### Density and shear modulus of crystals of three elements

The table below lists the density and shear modulus of 12 crystals of three elements, all calculated with MACE-MPA-0 in MACE 0.3.16.

\begin{tabular}{lrrr}
\hline
crystal & structure & density (g/cm³) & shear modulus (GPa) \\
\hline
CuSn5O6 & Cm & 5.25 & 9.7 \\
MgSnN2 & P-6m2 & 5.40 & 54.7 \\
ZnCd4Te5 & Imm2 & 5.43 & 13.2 \\
InAuS2 & P3m1 & 6.06 & 4.2 \\
Ba3LaBi2 & Immm & 6.31 & 13.9 \\
MnPb2S3 & C2/m & 6.64 & 18.3 \\
CrPbO4 & Cmmm & 7.33 & 48.7 \\
SmHfSi & I4/mmm & 8.55 & 39.5 \\
ZnNi2Ge & Heusler & 8.58 & 19.0 \\
Hf3Ge3N8 & R-3m & 8.65 & 111.1 \\
Ta2Nb5C7 & C2/m & 9.50 & 189.1 \\
Ta3Nb5N8 & P3m1 & 10.65 & 173.4 \\
\hline
\end{tabular}

The highest density in the table belongs to Ta3Nb5N8, at 10.65 g/cm³, and the lowest to CuSn5O6, at 5.25 g/cm³. If we compare the density with the shear modulus, we find that the two rise together for the most part. The tendency does not always hold. For MnPb2S3 the density is 6.64 g/cm³, for MgSnN2 it is 5.40 g/cm³. The shear modulus of MnPb2S3 is 18.3 GPa, which is lower than the 54.7 GPa of MgSnN2. With densities of 8.58 g/cm³ and 8.65 g/cm³, ZnNi2Ge and Hf3Ge3N8 are nearly level, whereas their shear moduli of 19.0 GPa and 111.1 GPa are not.